Below are 11 zirconium-doped crystals with their change in volume per atom and distance to the site's neighbours. Each value was computed in VASP at the PBEsol level.

<table>
<tr><th>crystal</th><th>crystal structure</th><th>defect</th><th>change in volume (%)</th><th>mean distance to neighbours (Å)</th></tr>
<tr><td>TaAlO4</td><td>P2/c</td><td>Zr-doped, cell of 24 atoms</td><td>1.46</td><td>2.101</td></tr>
<tr><td>ScMnO3</td><td>P6_3cm</td><td>Zr-doped, cell of 30 atoms</td><td>1.21</td><td>2.151</td></tr>
<tr><td>Nb2Cr2CN</td><td>P4mm</td><td>Zr-doped, cell of 24 atoms</td><td>1.23</td><td>2.209</td></tr>
<tr><td>ScIn3N4</td><td>Pm-3m</td><td>Zr-doped, cell of 32 atoms</td><td>1.46</td><td>2.286</td></tr>
<tr><td>HfC</td><td>rock salt</td><td>Zr-doped, cell of 32 atoms</td><td>0.27</td><td>2.317</td></tr>
<tr><td>TaNbP2</td><td>Imm2</td><td>Zr-doped, cell of 36 atoms</td><td>0.92</td><td>2.569</td></tr>
<tr><td>ScP</td><td>rock salt</td><td>Zr-doped, cell of 32 atoms</td><td>−0.10</td><td>2.625</td></tr>
<tr><td>LiGdSe2</td><td>R-3m</td><td>Zr-doped, cell of 28 atoms</td><td>−2.20</td><td>2.724</td></tr>
<tr><td>ScAl</td><td>CsCl type</td><td>Zr-doped, cell of 32 atoms</td><td>0.00</td><td>2.908</td></tr>
<tr><td>LaMg3</td><td>Fm-3m</td><td>Zr-doped, cell of 32 atoms</td><td>−2.13</td><td>3.051</td></tr>
<tr><td>Y</td><td>hcp</td><td>Zr-doped, cell of 36 atoms</td><td>−0.99</td><td>3.457</td></tr>
</table>

In most cases, where the distance to the site's neighbours is larger, the change in volume per atom is smaller. Compare Zr-doped ScIn3N4 and Zr-doped ScMnO3. Zr-doped ScIn3N4 has the larger distance to the site's neighbours, 2.286 Å against 2.151 Å. Its change in volume per atom, 1.46 %, is still larger than the 1.21 % of Zr-doped ScMnO3.